Results of a calculation of minimum direct gaps for crystals of space group P6_3/mmc

In a series of GPAW calculations with HSE06@PBE, the minimum direct gaps were determined for 14 crystals of space group P6_3/mmc, and the table summarizes the outcome. Before these calculations, the crystal structures had been relaxed with r2SCAN. The mean atomic mass is included for comparison. It follows from the formula and is not an outcome of the calculations.

```
crystal     mean atomic mass (u)  minimum direct gap (eV)
Na3Sb                       47.7                      1.0
Li3Sb                       35.6                      2.5
K2CO3                       23.0                      5.3
SnTe                       123.2                      0.7
YGaO3                       41.3                      4.5
Rb3Sb                       94.5                      0.7
Cs3Sb                      130.1                      0.8
Ba3Ta2PbO9                  75.0                      4.3
SiO2                        20.0                      7.2
Li3P                        12.9                      2.9
Li2CO3                      12.3                      5.9
Na2CO3                      17.7                      5.2
NaS                         27.5                      2.3
CsCdBr3                     97.0                      4.0
```

On the whole, the mean atomic mass is lower where the minimum direct gap is larger, even if not every pair of crystals follows this pattern. An exception to the trend appears when Ba3Ta2PbO9 is compared with NaS. The minimum direct gap of Ba3Ta2PbO9, 4.3 eV, is larger than that of NaS, 2.3 eV, and still its mean atomic mass is higher, 75.0 u against 27.5 u.